## Computed Debye temperature, bulk modulus, longitudinal speed of sound and shear modulus of crystals of three elements

For 16 crystals of three elements I computed Debye temperature, bulk modulus, longitudinal speed of sound and shear modulus at the PET-OMat-S level in UPET 0.3.1. The table gives the values.

| crystal | structure | elastic Debye temperature (K) | bulk modulus (GPa) | longitudinal speed of sound (km/s) | shear modulus (GPa) |
|---|---|---|---|---|---|
| Si5GeC4 | Imm2 | 849.28 | 163 | 9.6 | 126.3 |
| TaNbN2 | Cmc2_1 | 653.56 | 332 | 7.4 | 221.2 |
| TiNbO4 | Pc | 624.02 | 197 | 8.0 | 88.1 |
| TaNb3P4 | Pmm2 | 523.69 | 190 | 6.8 | 120.7 |
| Al4CoNi3 | Im-3m | 493.07 | 159 | 6.5 | 68.2 |
| Al6Co2Ni | P-31m | 450.69 | 115 | 6.3 | 47.7 |
| CoNi2Cu | P3m1 | 433.30 | 187 | 5.7 | 75.5 |
| NaLi5S3 | Imm2 | 425.21 | 36 | 6.0 | 18.1 |
| Co2RhIr | Cm | 424.00 | 145 | 4.8 | 123.4 |
| ScMn3S4 | Pm-3m | 418.80 | 72 | 5.6 | 43.8 |
| CoNiAs2 | Pmma | 368.14 | 142 | 5.2 | 56.0 |
| NiCu9Pt2 | Cmmm | 320.51 | 161 | 4.6 | 56.0 |
| CoCu2Ag | P3m1 | 313.84 | 132 | 4.6 | 45.4 |
| CuPSe | Pnma | 293.45 | 70 | 4.7 | 27.5 |
| KOs2S6 | Fd-3m | 277.31 | 53 | 4.4 | 27.1 |
| Co2SnPb3 | Fmm2 | 193.61 | 63 | 3.0 | 29.3 |

The largest value of longitudinal speed of sound in this set, 9.6 km/s, is that of Si5GeC4. The smallest, 3.0 km/s, is that of Co2SnPb3. In most cases I see a higher longitudinal speed of sound go along with a higher Debye temperature. This does not hold for NiCu9Pt2 and CuPSe. Although NiCu9Pt2 has the higher Debye temperature (320.51 K against 293.45 K), its longitudinal speed of sound of 4.6 km/s is lower than that of CuPSe, 4.7 km/s. The 3 crystals that contain niobium have a mean longitudinal speed of sound of 7.4 km/s. The others have a mean of 5.5 km/s.